### Densities of states near the Fermi level of crystals of space group Pmm2

For 6 crystals of space group Pmm2 I calculated the densities of states near the Fermi level with WC, running the calculations in Elk. The table lists the results. The structures used here had already been relaxed with PBE. The mean atomic mass is not a result of the calculations. It follows directly from each formula.

| crystal | DOS within 0.2 eV of the Fermi level (states/eV per atom) | mean atomic mass (u) |
|---|---|---|
| GaCuAg5Sn | 0.3 | 98.92 |
| HfTi2NbN4 | 0.4 | 52.89 |
| TiTaW2Si4 | 0.4 | 88.60 |
| TiNbW2Si4 | 0.5 | 77.60 |
| ZrPd6Mo | 0.7 | 103.21 |
| ZrNi6Mo | 0.8 | 67.42 |

In this table I see no clear relation between the density of states near the Fermi level and the mean atomic mass. For the 3 crystals that contain titanium, the density of states near the Fermi level averages 0.4 states/eV per atom, against 0.6 states/eV per atom for the remaining ones.